The following table gives the calculated lattice parameter a and estimated Vickers hardness for each of 19 crystals of space group P3m1 that contain tin. All values were obtained with PET-MAD-S 1.6 in UPET 0.3.1.

| crystal | a (Å) | estimated Vickers hardness (GPa) |
|---|---|---|
| Si4GeSn | 4.00 | 6.34 |
| Si5SnC6 | 3.17 | 22.82 |
| SiSnC2 | 3.33 | 18.36 |
| Si7SnC8 | 3.15 | 23.51 |
| Si5Ge6Sn | 3.97 | 6.31 |
| SiGe3Sn2 | 4.20 | 4.56 |
| Si4Ge5Sn3 | 4.10 | 5.36 |
| Si2GeSnC2 | 3.48 | 11.69 |
| Si5GeSn2 | 4.00 | 5.33 |
| Si7Ge2Sn7 | 4.18 | 4.29 |
| Si11Sn | 3.89 | 7.51 |
| Si4SnC5 | 3.18 | 22.50 |
| SiGeSn2 | 4.29 | 4.33 |
| SiGe4Sn | 4.09 | 5.10 |
| Si2Ge3Sn | 4.05 | 5.57 |
| Si2Ge2SnC | 3.79 | 8.23 |
| Si5Sn | 3.97 | 6.70 |
| Si3Sn | 4.03 | 6.15 |
| SiSnC | 3.64 | 9.82 |

- A general tendency may be observed here: the larger the lattice parameter a, the lower, as a rule, the estimated Vickers hardness.
- Consider, as a counterexample, Si2Ge3Sn and Si5GeSn2. The lattice parameter a is 4.05 Å for Si2Ge3Sn and 4.00 Å for Si5GeSn2, whereas the estimated Vickers hardness is 5.57 GPa and 5.33 GPa, so the estimated Vickers hardness of Si2Ge3Sn is higher despite its larger lattice parameter a.
- The estimated Vickers hardness is highest for Si7SnC8, which reaches 23.51 GPa, and lowest for Si7Ge2Sn7, which has 4.29 GPa.
- For the 7 crystals that contain carbon, the mean estimated Vickers hardness amounts to 16.70 GPa, compared with 5.63 GPa for the remainder of the table.